A comparison of distance to the site's neighbours and gap between filled and empty levels in point defects in crystals that contain cadmium

The table below lists the distance to the site's neighbours and gap between filled and empty levels of 8 point defects in crystals that contain cadmium, calculated with r2SCAN in VASP 6.6.1.

```
crystal     crystal structure                      defect  mean distance to neighbours (Å)  gap between filled and empty levels (eV)
Zn2BeCd3S6               P3m1  Bi-doped, cell of 36 atoms                           2.7428                                       0.0
Cd4TeSeS2                Pmm2  Cl-doped, cell of 32 atoms                           2.8023                                       0.0
Mg6ZnCdO8                P2/m                     6.25% F                           2.2415                                       0.0
MgCd5S6                  P3m1  As-doped, cell of 36 atoms                           2.5903                                       0.0
CdCu2SnTe4              I-42m  Ag-doped, cell of 32 atoms                           2.7544                                       0.1
CdTe              zinc blende  Ge-doped, cell of 32 atoms                           2.8984                                       0.9
MgCdS2O8                 Amm2                     12.5% N                           1.5741                                       1.3
CdP2                   Pna2_1  Hg-doped, cell of 24 atoms                           2.5898                                       1.6
```

The data do not indicate a systematic dependence of the distance to the site's neighbours on the gap between filled and empty levels.